### Fermi velocity and density of states near the Fermi level for a set of crystals that contain selenium

CP2K 2026.2 calculations with PBE+D4 gave the Fermi velocity and density of states near the Fermi level of the 6 crystals that contain selenium in the table. Structures were relaxed beforehand with PBE+D3(BJ). Mean atomic masses come from the chemical formulas, not from the calculations.

| crystal | mean Fermi velocity (×10⁵ m/s) | DOS within 0.2 eV of the Fermi level (states/eV per atom) | mean atomic mass (u) |
|---|---|---|---|
| GaAuSeS (R3m) | 3.4 | 0.18 | 94.4 |
| AuSbSeS (R3m) | 4.1 | 0.71 | 107.4 |
| AuBiSeS (R3m) | 4.2 | 0.26 | 129.2 |
| BiSe (zinc blende) | 6.6 | 0.69 | 144.0 |
| BiSe (NiAs type) | 8.4 | 0.50 | 144.0 |
| BiSe (rock salt) | 10.1 | 0.71 | 144.0 |

BiSe (rock salt) has the highest Fermi velocity in the table (10.1 ×10⁵ m/s), and GaAuSeS has the lowest Fermi velocity (3.4 ×10⁵ m/s). On the whole, the Fermi velocity is higher for crystals whose mean atomic mass is higher. If the table is split, the 3 crystals that contain sulfur come to a mean Fermi velocity of 3.9 ×10⁵ m/s, the rest to 8.4 ×10⁵ m/s.